### Computed electron affinity, ionisation energy and band gap of selected films with (10-10) faces

For 14 films with (10-10) faces, the electron affinity, ionisation energy and band gap were calculated with ABINIT 10.8.3 at the PBEsol level and are given in the table.

| crystal | crystal structure | film | electron affinity (eV) | ionisation energy (eV) | band gap (eV) |
|---|---|---|---|---|---|
| BP(10-10) | wurtzite | 5.5 Å | 4.6 | 5.43 | 0.8 |
| LiAuF6(10-10) | R-3 | 5.8 Å | 7.6 | 8.27 | 0.7 |
| TiSiC2(10-10) | P6_3mc | 14.0 Å | 4.4 | 4.90 | 0.5 |
| AlSb(10-10) | wurtzite | 11.3 Å | 3.9 | 4.88 | 1.0 |
| ScAl5SeC3S2(10-10) | – | 10 Å, Sc at the surface | 2.0 | 3.46 | 1.5 |
| Al5GaSeC3S2(10-10) | – | 10 Å, Ga at the surface | 3.6 | 5.05 | 1.4 |
| Si(10-10) | P6_3/mmc | 6.6 Å, H-capped | 3.7 | 4.66 | 1.0 |
| Li3P(10-10) | P6_3/mmc | 3.6 Å | 2.2 | 3.09 | 0.9 |
| LiBr(10-10) | wurtzite | 7.2 Å | 2.1 | 7.16 | 5.0 |
| Al6SeC3S2(10-10) | – | 10 Å, Al at the surface | 3.3 | 4.86 | 1.5 |
| Al5InSeC3S2(10-10) | – | 10 Å, In at the surface | 3.7 | 4.60 | 0.9 |
| LiAgF2(10-10) | R-3m | 4.3 Å | 4.3 | 4.88 | 0.5 |
| Li3N(10-10) | P6/mmm | 15.6 Å | 1.9 | 2.79 | 0.9 |
| GaP(10-10) | wurtzite | 13.3 Å | 4.0 | 5.21 | 1.2 |

The electron affinity ranges from 1.9 eV for Li3N(10-10) to 7.6 eV for LiAuF6(10-10). A larger electron affinity usually goes together with a smaller band gap in this table. One exception is Al5GaSeC3S2(10-10). Its electron affinity is larger than that of Li3N(10-10) (3.6 eV against 1.9 eV), but its band gap, 1.4 eV, is larger than that of Li3N(10-10), 0.9 eV.